Mean nearest-neighbour distance, density and minimum direct gap of crystals of space group Cm

Below are the mean nearest-neighbour distance, density and minimum direct gap of 13 crystals of space group Cm. We calculated them with PBE, using VASP. One column is different: the mean atomic mass is taken from the formula, not from the calculations.

| crystal | mean nearest-neighbour distance (Å) | density (g/cm³) | minimum direct gap (eV) | mean atomic mass (u) |
|---|---|---|---|---|
| Lu4Te3O3 | 2.391 | 7.9 | 0.97 | 113.07 |
| Ca2Mg4Bi3As | 2.902 | 5.1 | 0.45 | 87.92 |
| Ge2SnSe3 | 2.694 | 5.4 | 0.20 | 83.48 |
| ScAl2GaSb4 | 2.716 | 4.3 | 0.74 | 81.96 |
| Al2In3As5 | 2.557 | 4.8 | 0.25 | 77.30 |
| BaZr2PbO6 | 2.180 | 6.8 | 3.79 | 62.30 |
| Ga3InAsP3 | 2.416 | 4.5 | 0.74 | 61.48 |
| MgCd3O4 | 2.109 | 5.6 | 0.34 | 53.19 |
| Al2GaIn3N6 | 1.997 | 5.7 | 0.80 | 46.02 |
| YInB2N4 | 1.686 | 4.5 | 0.69 | 35.17 |
| Al6Ga2P7N | 2.236 | 2.9 | 0.60 | 33.26 |
| KAgN2O4 | 1.568 | 2.6 | 2.12 | 29.87 |
| Sc3AlB2N6 | 1.718 | 2.9 | 1.65 | 22.29 |

The largest mean nearest-neighbour distance belongs to Ca2Mg4Bi3As, with 2.902 Å. The smallest mean nearest-neighbour distance belongs to KAgN2O4, with 1.568 Å. Compare the mean nearest-neighbour distance with the mean atomic mass. In most cases the crystal whose mean nearest-neighbour distance is larger also has the higher mean atomic mass.

ScAl2GaSb4 and Lu4Te3O3 break the pattern. With 2.716 Å against 2.391 Å, ScAl2GaSb4 has the larger mean nearest-neighbour distance. Its mean atomic mass of 81.96 u is lower than the 113.07 u of Lu4Te3O3. Likewise, compare Al6Ga2P7N with MgCd3O4. With 2.236 Å, Al6Ga2P7N has the larger mean nearest-neighbour distance, while MgCd3O4 has 2.109 Å. Still, the mean atomic mass of Al6Ga2P7N is lower: 33.26 u, whereas MgCd3O4 has 53.19 u. Lu4Te3O3 and Ga3InAsP3 have almost the same mean nearest-neighbour distance: 2.391 Å and 2.416 Å. Their mean atomic mass differs clearly, 113.07 u against 61.48 u.